Calculated minimum direct gaps of crystals of space group Fm-3m

The table lists the minimum direct gaps of 12 crystals of space group Fm-3m, which we calculate with r2SCAN in VASP 6.6.1. A relaxation with PBE provides the crystal structures for these calculations. We take the mean atomic mass from the formula, not from the calculations. These calculations leave open whether every crystal here can be made. Some of them exist only on paper.

| crystal | mean atomic mass (u) | minimum direct gap (eV) |
|---|---|---|
| Cs2HfCl6 | 73 | 4.71 |
| Ba2TaAlO6 | 58 | 3.98 |
| Ba2ZrHfO6 | 64 | 3.87 |
| BaSrZr2O6 | 50 | 3.75 |
| Ba2ScNbO6 | 51 | 3.13 |
| KYHf2O6 | 58 | 3.07 |
| LiPb2IO6 | 64 | 2.82 |
| Cs2GeCl6 | 61 | 2.59 |
| K2TaNbO6 | 45 | 2.16 |
| BaSrTi2O6 | 42 | 2.13 |
| Cs2PbCl6 | 76 | 1.64 |
| K2SnBr6 | 75 | 1.59 |

No clear tendency connects minimum direct gap and mean atomic mass in the table. We split the table into the 3 crystals that contain hafnium and the others. The mean minimum direct gap is 3.88 eV for the first group and 2.64 eV for the second. The minimum direct gap is largest for Cs2HfCl6, at 4.71 eV, and smallest for K2SnBr6, at 1.59 eV.